## Exercise: mean nearest-neighbour distance, work function and density of states near the Fermi level for a set of films that contain tantalum

For this exercise we take 9 films that contain tantalum and tabulate their mean nearest-neighbour distance, work function and density of states near the Fermi level. Every value was calculated with PBE, using CP2K.

```
crystal	crystal structure	film	mean nearest-neighbour distance (Å)	work function (eV)	DOS within 0.2 eV of the Fermi level (states/eV per atom)
TaRu3(111)	Cu3Au type	6.7 Å	2.676	4.880	1.2
TaNb2Mo(010)	–	9 Å, Ta at the surface	2.778	4.902	1.0
TaSi2(0001)	–	9 Å, Si at the surface	2.596	4.349	0.7
TiTaSi2(100)	Cmmm	10.7 Å	2.575	4.165	0.6
HfTa2C3(10-10)	P-3m1	5.5 Å	2.032	4.573	0.5
TaWO4(100)	–	10 Å, O at the surface	1.967	4.187	0.4
TaC(110)	–	9 Å, Ta at the surface	2.161	4.014	0.4
Ta2NbC3(110)	–	9 Å, Nb at the surface	2.158	3.788	0.4
TaN(10-10)	P-62m	16.6 Å	2.082	4.424	0.2
```

At one end of the range of mean nearest-neighbour distances stands TaNb2Mo(010), with 2.778 Å. At the other end is TaWO4(100), with 1.967 Å. As a general tendency, where the density of states near the Fermi level is higher, the mean nearest-neighbour distance is larger too. Compare HfTa2C3(10-10) with TaC(110): HfTa2C3(10-10) has the higher density of states near the Fermi level, 0.5 states/eV per atom as against 0.4 states/eV per atom, and yet its mean nearest-neighbour distance (2.032 Å) is smaller than that of TaC(110) (2.161 Å).